### The density of states near the Fermi level and formation energy of crystals of space group P2/m from calculation

This table holds calculated density of states near the Fermi level and formation energy for 9 crystals of space group P2/m. The calculations used PBEsol and were run in GPAW. I did not calculate the mean atomic mass. It comes directly from the chemical formula.

| crystal | DOS within 0.2 eV of the Fermi level (states/eV per atom) | formation energy (eV/atom) | mean atomic mass (u) |
|---|---|---|---|
| ScVMo2 | 1.022 | 0.1218 | 71.95 |
| TiTa2VGe4 | 0.700 | -0.1035 | 93.90 |
| NiAgSe2S2 | 0.534 | -0.1628 | 64.77 |
| CoAuSb4 | 0.416 | -0.1625 | 123.82 |
| In2Au3Pd2Sb3 | 0.406 | -0.1328 | 139.87 |
| Li3PtSn4 | 0.396 | -0.2850 | 86.34 |
| TaW2Mo | 0.378 | -0.0838 | 161.15 |
| Cd3Ni4Ge3 | 0.350 | -0.1780 | 78.99 |
| Co2CuPdO4 | 0.282 | -0.8754 | 43.98 |

Of the crystals in the table, ScVMo2 has the highest density of states near the Fermi level, at 1.022 states/eV per atom, and Co2CuPdO4 has the lowest density of states near the Fermi level, at 0.282 states/eV per atom. The formation energy and the density of states near the Fermi level tend to move together in this set: crystals with a higher formation energy usually have a higher density of states near the Fermi level. TaW2Mo does not follow this: its formation energy is higher than that of NiAgSe2S2 (-0.0838 eV/atom against -0.1628 eV/atom), yet its density of states near the Fermi level is lower (0.378 states/eV per atom against 0.534 states/eV per atom).